### Computed mean nearest-neighbour distance, density, elastic constant C11 and bulk modulus across crystals of two elements

Using CP2K 2026.2 and LDA, we calculated the mean nearest-neighbour distance, density, elastic constant C11 and bulk modulus of 10 crystals of two elements, and the table that follows lists them for each crystal.

```
crystal            mean nearest-neighbour distance (Å)  density (g/cm³)  C11 (GPa)  bulk modulus (GPa)
InN (rock salt)                                 2.3146             8.63      306.4                 189
SnTe (rock salt)                                3.1255             6.70      142.5                  49
SbTe (P-3m1)                                    3.0099             6.68       89.6                  45
CuO (zinc blende)                               1.9165             6.09      181.1                 171
VSi2 (P6_222)                                   2.4550             4.86      407.6                 193
CaTe (rock salt)                                3.1149             4.61      104.4                  45
SnS2 (Fd-3m)                                    2.5513             4.54       74.1                  46
BN (zinc blende)                                1.5515             3.58      820.6                 394
BP (zinc blende)                                1.9444             3.07      359.9                 173
BP (R3m)                                        1.8359             2.26      425.9                  70
```

Crystals with a higher elastic constant C11 tend to have a higher bulk modulus as well. Not every pair follows the trend. Compare BP (R3m) and InN: the elastic constant C11 is 425.9 GPa for BP (R3m) and 306.4 GPa for InN, while the bulk modulus is 70 GPa and 189 GPa, so here the bulk modulus is lower for the crystal whose elastic constant C11 is higher. The 3 crystals that contain tellurium have a mean bulk modulus of 46 GPa, while the others average 177 GPa.